The table lists 21 films that contain carbon together with their mean nearest-neighbour distance and surface energy, as calculated with PET-OMat-S in UPET.

\begin{tabular}{lrrrr}
\hline
crystal & crystal structure & film & mean nearest-neighbour distance (Å) & surface energy (J/m²) \\
\hline
YC2(100) & I4/mmm & 5.4 Å & 1.682 & 1.19 \\
NbCr3C4(100) & C2/m & 14.4 Å & 1.953 & 2.05 \\
Ta2NbC3(110) & I4/mmm & 8.9 Å & 2.161 & 1.17 \\
Ta2GaC(11-20) & P6\_3/mmc & 7.7 Å & 2.281 & 2.49 \\
Nb2CN(11-20) & P3m1 & 8.1 Å & 2.032 & 1.43 \\
Si2Ge5C3(11-20) & R3m & 3.5 Å & 1.951 & 0.51 \\
CO2(100) & P4\_12\_12 & 4.1 Å & 1.250 & -0.96 \\
Si2GeSnC2(100) & Imm2 & 7.8 Å & 2.035 & 1.50 \\
TaNbC2(11-20) & P-6m2 & 5.6 Å & 2.078 & 1.86 \\
Ni3C(10-10) & R-3c & 6.5 Å & 1.836 & 2.20 \\
MoC(10-10) & NiAs type & 10.0 Å & 2.144 & 2.13 \\
Ta4VC5(010) & Immm & 8.8 Å & 2.131 & 1.13 \\
TaVC2(110) & P4/mmm & 4.4 Å & 2.071 & 1.37 \\
NbC(110) & zinc blende & 8.5 Å & 2.053 & 1.81 \\
HfTi2Nb3C6(100) & C2/m & 19.9 Å & 2.181 & 1.48 \\
Hf2TiMoC4(010) & C2/m & 6.3 Å & 2.069 & 2.91 \\
HfMoC(11-20) & P3m1 & 4.7 Å & 2.085 & 2.55 \\
Si2C(110) & Imma & 6.4 Å & 1.799 & 1.15 \\
Nb3CN2(001) & Immm & 14.1 Å & 2.169 & 1.62 \\
Si3Ge4Sn2C(010) & Cm & 5.8 Å & 2.268 & 0.64 \\
Zr2CN(110) & P4/mmm & 4.7 Å & 2.195 & 1.41 \\
\hline
\end{tabular}

Hf2TiMoC4(010) comes out on top for surface energy with 2.91 J/m², while CO2(100) sits at the bottom with -0.96 J/m². The mean nearest-neighbour distance and the surface energy don't seem to be connected in any clear way here. Averaged over the 3 crystals that contain molybdenum, the surface energy is 2.53 J/m². The other crystals average 1.34 J/m².